### Crystals of three elements: maximum zone-centre phonon frequency without LO shift and density

The numbers below are calculated, not measured. They give maximum zone-centre phonon frequency without LO shift and density for 12 crystals of three elements, from PET-MAD-S 1.6 runs in UPET. The mean atomic mass is not a result of the runs. It comes from the formula.

| crystal | structure | mean atomic mass (u) | max. phonon at Γ, no LO shift (cm⁻¹) | density (g/cm³) |
|---|---|---|---|---|
| Si5GeC2 | Cm | 30 | 706.34 | 3.2 |
| Mg2IBr3 | P-6m2 | 69 | 288.85 | 3.5 |
| Si2GeSn2 | R3m | 73 | 379.29 | 4.6 |
| In3AsP2 | Imm2 | 80 | 319.32 | 5.0 |
| Ge4SnC | P3m1 | 70 | 623.35 | 5.5 |
| Cd4HgTe5 | R3m | 129 | 157.23 | 6.1 |
| Zr3CN2 | Immm | 52 | 551.29 | 7.0 |
| Ge3Sn3N8 | Imm2 | 49 | 844.93 | 7.0 |
| ZnSnBi2 | R3m | 151 | 177.82 | 7.2 |
| ZrTaSi2 | Pmmm | 82 | 399.90 | 8.1 |
| Pd5SiSn | R3m | 97 | 271.40 | 9.7 |
| Zn2CuAu | Heusler | 98 | 166.09 | 11.5 |

The highest maximum zone-centre phonon frequency without LO shift in the table belongs to Ge3Sn3N8 (844.93 cm⁻¹). The lowest belongs to Cd4HgTe5 (157.23 cm⁻¹). If you sort by mean atomic mass, the maximum zone-centre phonon frequency without LO shift mostly drops as you go. A higher mean atomic mass tends to mean a lower maximum zone-centre phonon frequency without LO shift. Mg2IBr3 and ZrTaSi2 are a counterexample. With 82 u against 69 u, ZrTaSi2 has the higher mean atomic mass. But its maximum zone-centre phonon frequency without LO shift is higher: 399.90 cm⁻¹, against 288.85 cm⁻¹ for Mg2IBr3. Mg2IBr3 and Ge4SnC have nearly the same mean atomic mass, 69 u and 70 u. Their maximum zone-centre phonon frequencies without LO shift differ clearly: 288.85 cm⁻¹ against 623.35 cm⁻¹. Group the crystals by whether they contain germanium. The 4 that do have a mean maximum zone-centre phonon frequency without LO shift of 638.48 cm⁻¹. The others come to 291.49 cm⁻¹.